# Films that contain iron and their net spin moment per atom, work function and density of states near the Fermi level

Below, 7 films that contain iron are listed together with their net spin moment per atom, work function and density of states near the Fermi level. All values were computed in SIESTA 5.4.2 with LDA. The crystal structures used here had previously been relaxed with PBE.

| crystal | crystal structure | film | net moment per atom (μB) | work function (eV) | DOS within 0.2 eV of the Fermi level (states/eV per atom) |
|---|---|---|---|---|---|
| Fe2As(100) | P4/nmm | 3.7 Å | 1.57 | 4.657 | 0.91 |
| Fe3Ni2(0001) | R-3m | 8.2 Å | 1.97 | 3.649 | 1.44 |
| Fe2CoPt(010) | Immm | 4.3 Å | 2.04 | 5.152 | 1.09 |
| Fe2Ni3(001) | Immm | 6.3 Å | 1.52 | 4.550 | 1.20 |
| Fe6CoCu(010) | – | 8 Å, Cu at the surface | 2.15 | 4.818 | 0.95 |
| Fe2Co5(100) | C2/m | 11.8 Å | 1.94 | 4.133 | 1.21 |
| Fe2CoNi(100) | Imm2 | 3.7 Å | 2.10 | 4.229 | 1.23 |

The largest work function in the table belongs to Fe2CoPt(010) (5.152 eV), the smallest work function to Fe3Ni2(0001) (3.649 eV). Work function and density of states near the Fermi level are negatively correlated in this set: crystals whose work function is larger mostly have a lower density of states near the Fermi level. The trend does not hold for Fe2CoPt(010) and Fe2As(100). Although the work function of Fe2CoPt(010), 5.152 eV, is larger than that of Fe2As(100), 4.657 eV, the density of states near the Fermi level of Fe2CoPt(010) (1.09 states/eV per atom) is higher than that of Fe2As(100) (0.91 states/eV per atom). The 3 crystals that contain nickel have a mean work function of 4.143 eV, compared with 4.690 eV for the others.